A look at bulk modulus, volume per atom and formation energy in crystals of space group P4/mmm

The table below lists the bulk modulus, volume per atom and formation energy of 12 crystals of space group P4/mmm, all calculated with LDA in CP2K.

```
crystal	bulk modulus (GPa)	volume per atom (Å³)	formation energy (eV/atom)
ScAlN2	238.65	9.68	-1.86
Ca6GeSnO2	64.90	20.59	-1.76
YScP2	103.12	19.62	-1.64
YScAs2	91.98	21.27	-1.54
ScInN2	207.78	11.69	-1.14
LaSnPb2	61.20	27.51	-0.55
GaInSe2	68.26	21.95	-0.42
GeSnS2	69.46	20.91	-0.37
GaInTe2	54.80	26.64	-0.26
GeSnSe2	63.37	23.45	-0.26
NiCu2Hg	176.50	12.82	0.06
GaInSbN	92.52	17.94	0.55
```

By and large, the larger the volume per atom, the lower the bulk modulus. Not every pair fits. With a volume per atom of 21.27 Å³, YScAs2 is ahead of Ca6GeSnO2 at 20.59 Å³, but its bulk modulus of 91.98 GPa is higher than the 64.90 GPa of Ca6GeSnO2.